Values of mean nearest-neighbour distance, density and minimum direct gap for a set of crystals that contain zinc

We compute the mean nearest-neighbour distance, density and minimum direct gap of 6 crystals that contain zinc with LDA+U, using SIESTA, and collect the results in the table below. The mean atomic mass is not a calculated result. It follows directly from the formula.

```
crystal   structure  mean nearest-neighbour distance (Å)  mean atomic mass (u)  density (g/cm³)  minimum direct gap (eV)
HfZnO3          R-3                                2.009                 58.37              8.8                     4.46
ZrZnO3          R-3                                2.023                 40.92              6.1                     3.99
ZnO       rock salt                                2.104                 40.69              7.3                     2.77
ZnF2         rutile                                1.988                 34.46              5.1                     3.90
TiZnO3          R-3                                1.911                 32.25              5.3                     3.27
CaZnC2O6        R-3                                1.473                 22.55              3.7                     4.92
```

A rough rule holds in this set. A higher mean atomic mass tends to come with a higher density. Treat it as a tendency only. The trend does not hold for every pair. Compare ZrZnO3 with ZnO. The mean atomic mass of ZrZnO3 is 40.92 u, that of ZnO is 40.69 u. But the density of ZrZnO3 is lower, at 6.1 g/cm³ against 7.3 g/cm³. Compare ZrZnO3 and ZnO. The atoms of ZrZnO3 are heavier, yet ZrZnO3 is less dense. The volume per atom settles it: 11.2 Å³ for ZrZnO3, 9.3 Å³ for ZnO.